## Formation energy and band gap of crystals that contain lead

I run rev-vdW-DF2 calculations in Quantum ESPRESSO for 10 crystals that contain lead, and the table shows the resulting formation energy and band gap. I include the mean atomic mass for comparison, but it comes straight from the formula, not from the calculations.

\begin{tabular}{lrrrr}
\hline
crystal & structure & formation energy (eV/atom) & mean atomic mass (u) & band gap (eV) \\
\hline
Pb3Te2Se & P-3m1 & -0.4648 & 159.3 & 0.655 \\
SnPb2TeSe2 & P3m1 & -0.4782 & 136.4 & 0.229 \\
Si4GePb2C5 & P3m1 & 0.3405 & 55.0 & 0.000 \\
CaPb2I6 & P3m1 & -1.2707 & 135.1 & 2.317 \\
SiPbN2 & P-6m2 & 0.9630 & 65.8 & 0.000 \\
GePbTeC & P3m1 & 0.3485 & 104.9 & 0.000 \\
SnPbTeS & Amm2 & -0.3694 & 121.4 & 0.441 \\
Si5SnPbC5 & P3m1 & -0.1046 & 43.9 & 0.000 \\
CdPb5Se2S4 & Amm2 & -0.5275 & 119.5 & 0.000 \\
HgPbSeS & R3m & -0.2417 & 129.7 & 0.376 \\
\hline
\end{tabular}

As a rule, though not a strict one, a crystal with a larger band gap also has a higher mean atomic mass. SnPbTeS and SnPb2TeSe2 go against this: SnPbTeS has the larger band gap (0.441 eV against 0.229 eV), yet its mean atomic mass is lower, 121.4 u against 136.4 u.